The table lists the minimum optical phonon frequency, formation energy and volume per atom of 16 crystals that contain barium. All values were calculated with SevenNet-0 in SevenNet 0.13.0.

```
crystal                    min. optical phonon at Γ (cm⁻¹)  formation energy (eV/atom)  volume per atom (Å³)
Ba2LiRuO6 (Fm-3m)                                      108                     -1.9084                 13.57
Ba2ScRuO6 (Fm-3m)                                      105                     -2.4918                 13.95
Ba3Sc2HfO9 (P-3m1)                                      80                     -3.0265                 14.96
Ba4ZrHfNb2O12 (P4/mmm)                                  69                     -3.0550                 14.78
BaSr3HF7 (Amm2)                                         66                     -3.4702                 17.68
Ba3InO (Pm-3m)                                          46                     -1.3025                 34.08
BaCdPF (P4/nmm)                                         46                     -1.8201                 23.19
Ba3Na2Sr3 (R3m)                                         34                      0.0119                 53.62
Ba2Br2O (Cmmm)                                          25                     -2.4076                 31.78
Ba6SiGeI4 (Fdd2)                                        21                     -1.2965                 45.66
BaCaRu2O6 (Imm2)                                       -76                     -1.7555                 12.72
Ba2TaSbO6 (P4/mmm)                                     -86                     -2.5074                 15.38
BaHf2SnO6 (P4/mmm)                                    -154                     -2.9434                 14.54
CsBaH3 (cubic perovskite)                             -201                     -0.3813                 26.59
Ba3Ti2NbO9 (P4/mmm)                                   -209                     -3.0275                 13.60
Ba3SnO4 (Amm2)                                        -256                     -2.2814                 21.10
```

Ba2LiRuO6 has the highest minimum optical phonon frequency here, 108 cm⁻¹. Ba3SnO4 has the lowest, -256 cm⁻¹. For these crystals, the formation energy and the minimum optical phonon frequency appear unrelated. Compare Ba3Sc2HfO9 with Ba3Ti2NbO9. The formation energy is almost equal, -3.0265 eV/atom against -3.0275 eV/atom. The minimum optical phonon frequency, however, is 80 cm⁻¹ against -209 cm⁻¹.

The table lists negative phonon frequencies. By convention, a negative value here marks an imaginary frequency. The structure in this form is therefore not stable.